The table lists the formation energy and volume per atom of 7 crystals of space group Amm2 that contain arsenic, calculated with LDA in SIESTA. The mean atomic mass is derived from the composition and does not depend on the calculations.

```
crystal      mean atomic mass (u)  formation energy (eV/atom)  volume per atom (Å³)
NbSb2AsO10                     41                      −1.615                15.119
Al4As3P                        45                      −0.520                22.044
Ga4As3P                        67                      −0.344                21.851
In4As3P                        89                      −0.220                27.181
ScB5As6                        46                       0.457                15.466
TaNbSbAsO10                    45                      −2.119                15.280
InB5As6                        52                       0.610                19.148
```

Of the crystals listed, In4As3P has the largest volume per atom (27.181 Å³) and NbSb2AsO10 the smallest (15.119 Å³). As a tendency, the volume per atom is larger for the crystals with a higher mean atomic mass. InB5As6 does not follow this tendency: its mean atomic mass is higher than that of Al4As3P (52 u compared with 45 u), yet its volume per atom is smaller (19.148 Å³ compared with 22.044 Å³). Of the crystals in the table, 3 contain phosphorus. Their mean volume per atom is 23.692 Å³, while the others average 16.253 Å³. Calculations with LDA typically give slightly smaller volumes than measurement, and correspondingly slightly higher densities.